**Table: band gap and lattice parameter a of crystals of space group I-4 that contain phosphorus**

For 6 crystals of space group I-4 that contain phosphorus, we calculated the band gap and lattice parameter a with optB88-vdW, using CP2K. The results are collected in the following table.

<table>
<tr><th>crystal</th><th>band gap (eV)</th><th>a (Å)</th></tr>
<tr><td>BPO4</td><td>7.3</td><td>4.31</td></tr>
<tr><td>Ag2AsPN4</td><td>1.0</td><td>5.03</td></tr>
<tr><td>AlPS4</td><td>2.1</td><td>5.47</td></tr>
<tr><td>Zn2SiGeP4</td><td>1.2</td><td>5.48</td></tr>
<tr><td>ScPS4</td><td>1.5</td><td>5.97</td></tr>
<tr><td>YPS4</td><td>1.6</td><td>6.25</td></tr>
</table>

If you sort the crystals by lattice parameter a, the band gap does not rise or fall in any clear pattern.